Calculated lattice parameter b and lattice parameter a of crystals of space group P2/m that contain selenium

This table summarises the lattice parameter b and lattice parameter a of 16 crystals of space group P2/m that contain selenium. The values are not measured but were calculated with MACE-MPA-0+D3(BJ) in MACE.

| crystal | b (Å) | a (Å) |
|---|---|---|
| W2SeS3 | 3.178 | 5.49 |
| Mo2SeS3 | 3.199 | 5.54 |
| WMoTeSe3 | 3.332 | 5.83 |
| Al4Se3S3 | 3.549 | 6.16 |
| HfSeS | 3.641 | 5.91 |
| HfPtSe2S2 | 3.659 | 5.91 |
| PtSnSe2S2 | 3.717 | 5.58 |
| SnSeS | 3.725 | 5.94 |
| HfPtSe4 | 3.731 | 5.98 |
| HfTeSe | 3.798 | 6.46 |
| Sc4Te3Se3 | 3.909 | 6.82 |
| As4Te4SeS | 3.934 | 6.82 |
| Sb4Te4SeS | 4.172 | 7.23 |
| Sb4Te5Se | 4.235 | 7.31 |
| Bi4Te4SeS | 4.254 | 7.37 |
| Bi2Te2Se | 4.302 | 7.45 |

The lattice parameter a ranges from 5.49 Å for W2SeS3 to 7.45 Å for Bi2Te2Se. The lattice parameter a and the lattice parameter b rise together in most cases, though not in every pair of crystals. Al4Se3S3 departs from this tendency. Its lattice parameter a is larger than that of PtSnSe2S2 (6.16 Å against 5.58 Å), yet its lattice parameter b is smaller (3.549 Å against 3.717 Å). In the series As4Te4SeS 6.82 Å, Sb4Te4SeS 7.23 Å, Bi4Te4SeS 7.37 Å, a single element is replaced by the next one down its group, and the lattice parameter a rises at each step. The 8 crystals that contain tellurium have a mean lattice parameter a of 6.91 Å, compared with 5.81 Å for the remainder.